# Values of outward shift of the neighbours and maximum shift of a host atom across point defects in crystals that contain indium

What follows are 11 point defects in crystals that contain indium with their outward shift of the neighbours and maximum shift of a host atom. Every value comes from our own r2SCAN calculations in VASP 6.6.1.

| crystal | crystal structure | defect | mean outward shift of neighbours (Å) | max. shift of a host atom (Å) |
|---|---|---|---|---|
| In5SbAs3P | Cm | As vacancy (site 2 of 3), cell of 29 atoms | -0.3 | 0.864 |
| In4Sb3P | P-43m | In vacancy, cell of 31 atoms | -0.4 | 0.458 |
| AlGa2In3P6 | P3m1 | P vacancy (site 2 of 6), cell of 35 atoms | -0.3 | 0.376 |
| InAgAu3 | P3m1 | Au vacancy (next to 2 Ag, 6 Au and 3 In), cell of 29 atoms | -0.2 | 0.371 |
| Al5InP6 | C222 | In-on-P antisite (next to 4 Al), cell of 24 atoms | 0.2 | 0.236 |
| Sc2AlInN4 | Pmm2 | Al-on-In antisite, cell of 32 atoms | -0.1 | 0.144 |
| AlGa2InP4 | Amm2 | P-on-In antisite, cell of 32 atoms | -0.1 | 0.142 |
| AlIn2SbP2 | P-3m1 | Al vacancy, cell of 23 atoms | 0.1 | 0.126 |
| Ga2In2As3P | P3m1 | Ga-on-P antisite, cell of 32 atoms | 0.0 | 0.058 |
| Nb12Al3In | Pmmm | Al vacancy (site 2 of 2), cell of 31 atoms | 0.0 | 0.040 |
| AlGa2InSb4 | Cm | Al-on-Ga antisite (site 1 of 2), cell of 32 atoms | 0.0 | 0.015 |

Where the outward shift of the neighbours is larger, the maximum shift of a host atom is usually smaller. Take the In-on-P antisite in Al5InP6 (outward shift of the neighbours 0.2 Å, maximum shift of a host atom 0.236 Å) and the Ga-on-P antisite in Ga2In2As3P (outward shift of the neighbours 0.0 Å, maximum shift of a host atom 0.058 Å). The first has the larger outward shift of the neighbours, but its maximum shift of a host atom is larger, which goes against the trend. A further exception comes from comparing the Al vacancy in AlIn2SbP2 with the Al vacancy in Nb12Al3In. For outward shift of the neighbours, the Al vacancy in AlIn2SbP2 reaches 0.1 Å and the Al vacancy in Nb12Al3In reaches 0.0 Å, so the outward shift of the neighbours of the Al vacancy in AlIn2SbP2 is larger. Even so, the maximum shift of a host atom of the Al vacancy in AlIn2SbP2 (0.126 Å) is larger than that of the Al vacancy in Nb12Al3In (0.040 Å). For the 7 entries that contain aluminium, the mean maximum shift of a host atom comes to 0.154 Å. For all other entries it is 0.438 Å.